This report covers 11 crystals of space group P-43m. Their refractive indices at 589 nm with excitons were obtained from HSE06+BSE calculations carried out in VASP and are given in the following table. Prior to these calculations, the crystal structures had been relaxed with r2SCAN. Unlike the other columns, the mean atomic mass was not calculated but derived from the formula.

```
crystal   mean atomic mass (u)  refractive index at 589 nm, with excitons
ZrHf3O8                  62.89                                      2.307
Mg3ZnO4                  25.29                                      1.833
Hf3SnO8                  65.18                                      2.274
Mg3CdSe4                 62.65                                      2.551
Mg3ZnSe4                 56.77                                      2.519
Hf3TiO8                  59.28                                      2.323
GaAl3N4                  25.84                                      2.255
ZnBe3Se4                 51.04                                      2.644
Zn4SeS3                  54.58                                      2.627
Zn3CdS4                  54.60                                      2.573
Zn3BeSe4                 65.13                                      2.779
```

The highest refractive index at 589 nm with excitons in the table belongs to Zn3BeSe4 (2.779), the lowest to Mg3ZnO4 (1.833). No clear relation between mean atomic mass and refractive index at 589 nm with excitons is apparent in this table. An almost identical mean atomic mass, 65.18 u for Hf3SnO8 and 65.13 u for Zn3BeSe4, does not lead to a similar refractive index at 589 nm with excitons. The values are 2.274 and 2.779. The 4 crystals that contain oxygen have a mean refractive index at 589 nm with excitons of 2.184, compared with 2.564 for the others.